# Calculated elastic constant C13 and elastic constant C44 of crystals of space group I4/mmm

MACE-MPA-0 calculations in MACE give the elastic constant C13 and elastic constant C44 shown below for 9 crystals of space group I4/mmm.

\begin{tabular}{lrr}
\hline
crystal & C13 (GPa) & C44 (GPa) \\
\hline
LiPt8 & 186.2 & 92.3 \\
NiCu2Pt & 144.3 & 89.8 \\
Zn2Ni5Cu & 137.9 & 107.6 \\
Ta3Cu4 & 137.2 & 76.9 \\
AlCu5Au2 & 127.7 & 76.8 \\
CuPd3 & 125.0 & 77.7 \\
Ti2NbN3 & 114.6 & 91.4 \\
Gd2AsO2 & 51.5 & 0.4 \\
NaAgS & 13.4 & 2.7 \\
\hline
\end{tabular}

With 107.6 GPa, Zn2Ni5Cu tops the table in elastic constant C44. At the bottom is Gd2AsO2, with 0.4 GPa. A higher elastic constant C13 mostly goes with a higher elastic constant C44.

This does not hold for Ta3Cu4 and Ti2NbN3. Although Ta3Cu4 has the higher elastic constant C13 (137.2 GPa against 114.6 GPa), its elastic constant C44 of 76.9 GPa is lower than the 91.4 GPa of Ti2NbN3. Mean elastic constant C44: 85.8 GPa for the 5 crystals that contain copper, 46.7 GPa for the others.